We calculated the volume per atom and density of 7 crystals that contain antimony with MACE-MPA-0+D3(BJ) in MACE 0.3.16. The table reports the results. The mean atomic mass in the table comes from the chemical formula, not from the calculations.

| crystal | structure | volume per atom (Å³) | density (g/cm³) | mean atomic mass (u) |
|---|---|---|---|---|
| BiSbTe3 | P3m1 | 32.7 | 7.25 | 142.7 |
| BiSb3Te5Se | Cm | 30.8 | 6.97 | 129.1 |
| InSbTe2S | R3m | 27.9 | 6.24 | 104.8 |
| SbSI | Pnma | 29.8 | 5.22 | 93.6 |
| Zn4Sn4SbP7 | P1 | 23.5 | 4.75 | 67.2 |
| NbSbO4 | Pmn2_1 | 15.8 | 4.89 | 46.4 |
| NbSbO4 | Pnna | 14.1 | 5.46 | 46.4 |

On the whole, the crystals with the larger volume per atom are also those with the higher mean atomic mass. One exception is SbSI. Its volume per atom of 29.8 Å³ exceeds the 27.9 Å³ of InSbTe2S, but its mean atomic mass (93.6 u) is lower than that of InSbTe2S (104.8 u). The volume per atom ranges from 14.1 Å³ for NbSbO4 (Pnna) to 32.7 Å³ for BiSbTe3.